### Computed distance to the site's neighbours and change in volume per atom across point defects in crystals that contain iridium

I run MACE-MPA-0 calculations in MACE for 13 point defects in crystals that contain iridium, and the table shows the resulting distance to the site's neighbours and change in volume per atom.

| crystal | crystal structure | defect | mean distance to neighbours (Å) | change in volume (%) |
|---|---|---|---|---|
| BaIn9Ir2 | P6/mmm | Sn-doped, cell of 24 atoms | 3.21 | 0.37 |
| Nb3Ir | Pm-3n | 12.5% Pt | 2.91 | 0.13 |
| Ti3Ir2W3 | Pmm2 | 16.7% Ta | 2.91 | 1.18 |
| Pt4Ir | I4/m | 4.17% Ga | 2.76 | −0.33 |
| Co2Pt3Ir | P-3m1 | 8.33% Pd | 2.74 | −0.13 |
| SrIr2 | cubic Laves | 6.25% Ru | 2.71 | 0.04 |
| Ir | fcc | Mo-doped, cell of 27 atoms | 2.71 | 0.52 |
| Ir3Ru7 | P3m1 | 4.76% Mn | 2.68 | −0.36 |
| Cu3Pt2Ir | P3m1 | 25% Ga | 2.67 | −0.27 |
| Al4RhIr | P4/mmm | Ru-doped, cell of 24 atoms | 2.60 | 0.00 |
| Co3Ir | P6_3/mmc | Pd-doped, cell of 24 atoms | 2.59 | 0.37 |
| Ni2PtIrSi4 | Pm | 6.25% As | 2.59 | 0.90 |
| Na2IrO3 | C2/m | 25% Bi | 2.30 | 5.22 |

The distance to the site's neighbours ranges from 2.30 Å for Na2IrO3 with 25% Bi up to 3.21 Å for Sn-doped BaIn9Ir2. I see no clear relation between the change in volume per atom and the distance to the site's neighbours in this table.